Table of surface energy and mean nearest-neighbour distance for films that contain barium

This table covers 17 films that contain barium. For each crystal it gives surface energy and mean nearest-neighbour distance. The values come from PET-OMAD-S calculations run in UPET.

\begin{tabular}{lrrrr}
\hline
crystal & crystal structure & film & surface energy (J/m²) & mean nearest-neighbour distance (Å) \\
\hline
BaCu4As2(10-10) & R-3m & 6.0 Å & 0.85 & 2.482 \\
BaMgSi(100) & P4/nmm & 6.9 Å & 0.81 & 2.929 \\
BaMg2P2(11-20) & P-3m1 & 6.6 Å & 0.80 & 2.674 \\
BaNiS2(100) & P4/nmm & 8.8 Å & 0.70 & 2.424 \\
BaPd2As2(100) & I4/mmm & 4.4 Å & 0.64 & 2.578 \\
BaN2(010) & C2/c & 8.7 Å & 0.57 & 1.691 \\
BaSi(001) & Cmcm & 10.2 Å & 0.54 & 2.860 \\
BaSi2(11-20) & P6/mmm & 8.2 Å & 0.47 & 2.726 \\
BaLi2GeS4(100) & I-42m & 10.0 Å & 0.45 & 2.385 \\
Ba2IrO4(001) & I4/mmm & 13.1 Å & 0.44 & 2.211 \\
Ba2HfSe4(100) & I4/mmm & 12.8 Å & 0.40 & 2.753 \\
BaSrO2(110) & P4/mmm & 5.4 Å & 0.37 & 2.435 \\
BaF2(001) & Pnma & 4.0 Å & 0.37 & 2.527 \\
BaHgPb(001) & C2/m & 6.1 Å & 0.37 & 3.180 \\
BaIF(100) & P4/nmm & 13.8 Å & 0.32 & 2.896 \\
BaCl2(110) & fluorite & 15.5 Å & 0.26 & 3.069 \\
BaAg2SnSe4(010) & I222 & 3.7 Å & 0.25 & 2.578 \\
\hline
\end{tabular}

The surface energy is highest for BaCu4As2(10-10) (0.85 J/m²) and lowest for BaAg2SnSe4(010) (0.25 J/m²). In this table, the mean nearest-neighbour distance and the surface energy show no clear relation. For BaMg2P2(11-20) the mean nearest-neighbour distance is 2.674 Å, and for BaSi2(11-20) it is 2.726 Å. These are close. The surface energy is 0.80 J/m² and 0.47 J/m², which is a clear difference.